The table lists effective electron mass, effective hole mass and minimum direct gap for 7 crystals of three elements, calculated with PBE in FLEUR MaX-R8.1. All structures used here come from a prior relaxation with PBEsol. Mean atomic masses are listed for reference. They follow from the formula alone.

```
crystal                electron mass (mₑ)  mean atomic mass (u)  hole mass (mₑ)  minimum direct gap (eV)
SrSb2O6 (P-31m)                       0.4                  47.5            3.83                    3.354
Mg3FeS8 (R-3)                         1.4                  32.1            1.52                    0.891
ZrCoSb (half-Heusler)                 1.7                  90.6            1.22                    1.787
ZrSiC2 (R3m)                          0.5                  35.8            0.76                    1.016
Ba3SrTe4 (Pm-3m)                      0.4                 126.3            0.37                    1.570
Al3Sb2P (I-4m2)                       0.2                  59.2            0.22                    0.853
GaInN2 (P-4m2)                        0.1                  53.1            0.13                    0.351
```

The effective hole mass and the effective electron mass tend to rise together: a larger effective hole mass usually comes with a larger effective electron mass. An exception appears with SrSb2O6 (effective hole mass 3.83 mₑ, effective electron mass 0.4 mₑ) and ZrCoSb (effective hole mass 1.22 mₑ, effective electron mass 1.7 mₑ): the crystal with the larger effective hole mass, SrSb2O6, has the smaller effective electron mass. The largest effective electron mass in the table belongs to ZrCoSb, at 1.7 mₑ. At the other end is GaInN2, with 0.1 mₑ.